The table lists ionisation energy and band gap for 12 films with (10-10) faces. All values were calculated with r2SCAN in VASP 6.6.1. The crystal structures were relaxed beforehand with PBE.

| crystal | crystal structure | film | ionisation energy (eV) | band gap (eV) |
|---|---|---|---|---|
| LiCl(10-10) | wurtzite | 3.4 Å | 8.0 | 6.8 |
| BN(10-10) | wurtzite | 8.8 Å | 6.6 | 4.3 |
| CdS(10-10) | wurtzite | 14.6 Å | 6.2 | 1.7 |
| AlP(10-10) | wurtzite | 6.7 Å | 6.0 | 2.2 |
| ZnSe(10-10) | – | 10 Å, Se at the surface | 6.0 | 2.1 |
| GaN(10-10) | wurtzite | 5.6 Å | 5.9 | 2.1 |
| SiC(10-10) | wurtzite | 5.4 Å, H-capped | 5.3 | 3.9 |
| BP(10-10) | wurtzite | 11.1 Å | 5.2 | 0.8 |
| PbS(10-10) | P6_3mc | 10.7 Å | 5.1 | 1.1 |
| TiTl2As2S6(10-10) | P-3 | 5.7 Å | 5.1 | 1.2 |
| ScAlN2(10-10) | R-3m | 5.3 Å | 4.6 | 1.0 |
| Sc2InN3(10-10) | P-3m1 | 8.5 Å | 3.8 | 0.4 |

The ionisation energy and the band gap mostly rise together. Where the ionisation energy is higher, the band gap is usually larger too. Compare CdS(10-10) with SiC(10-10). The ionisation energy is 6.2 eV for CdS(10-10) and 5.3 eV for SiC(10-10), so it is higher for CdS(10-10). The band gap is 1.7 eV for CdS(10-10) and 3.9 eV for SiC(10-10), which is smaller for CdS(10-10).